# Computed Debye temperature and volume per atom for a set of crystals that contain selenium

Here we compare 12 crystals that contain selenium in terms of their Debye temperature and volume per atom. The values were computed with PBEsol, using VASP.

```json
[
  {"crystal": "CoSe", "structure": "rock salt", "elastic Debye temperature (K)": 291.9, "volume per atom (Å³)": 14.2},
  {"crystal": "NiSe", "structure": "rock salt", "elastic Debye temperature (K)": 305.4, "volume per atom (Å³)": 14.7},
  {"crystal": "Pt4SeS3", "structure": "Pm-3m", "elastic Debye temperature (K)": 224.5, "volume per atom (Å³)": 16.0},
  {"crystal": "CuSe2", "structure": "Pnnm", "elastic Debye temperature (K)": 265.1, "volume per atom (Å³)": 18.9},
  {"crystal": "MgCu2SiSe2S2", "structure": "Fmm2", "elastic Debye temperature (K)": 311.3, "volume per atom (Å³)": 19.8},
  {"crystal": "MnBeSe2", "structure": "P-4m2", "elastic Debye temperature (K)": 279.0, "volume per atom (Å³)": 20.5},
  {"crystal": "Sc2GaInSe6", "structure": "R3", "elastic Debye temperature (K)": 240.3, "volume per atom (Å³)": 23.6},
  {"crystal": "MgSe", "structure": "R3m", "elastic Debye temperature (K)": 239.8, "volume per atom (Å³)": 26.1},
  {"crystal": "NaSbTeSe", "structure": "P2/m", "elastic Debye temperature (K)": 212.7, "volume per atom (Å³)": 28.3},
  {"crystal": "Cd5HgSe6", "structure": "P31m", "elastic Debye temperature (K)": 171.4, "volume per atom (Å³)": 28.4},
  {"crystal": "BaSeS", "structure": "Cc", "elastic Debye temperature (K)": 178.5, "volume per atom (Å³)": 30.6},
  {"crystal": "KNaSe", "structure": "half-Heusler", "elastic Debye temperature (K)": 188.3, "volume per atom (Å³)": 31.7}
]
```

In this set, no crystal exceeds MgCu2SiSe2S2 in Debye temperature (311.3 K), and none falls below Cd5HgSe6 (171.4 K). Crystals with a higher Debye temperature mostly show a smaller volume per atom, even if a few do not follow this pattern. Compare MnBeSe2 with Pt4SeS3. Although MnBeSe2 has the higher Debye temperature (279.0 K versus 224.5 K), its volume per atom of 20.5 Å³ is larger than that of Pt4SeS3, which is 16.0 Å³. The pair of MgCu2SiSe2S2 and CoSe also runs against the trend. The Debye temperature of MgCu2SiSe2S2 is higher, at 311.3 K compared with 291.9 K for CoSe, but its volume per atom of 19.8 Å³ is larger than the 14.2 Å³ found for CoSe.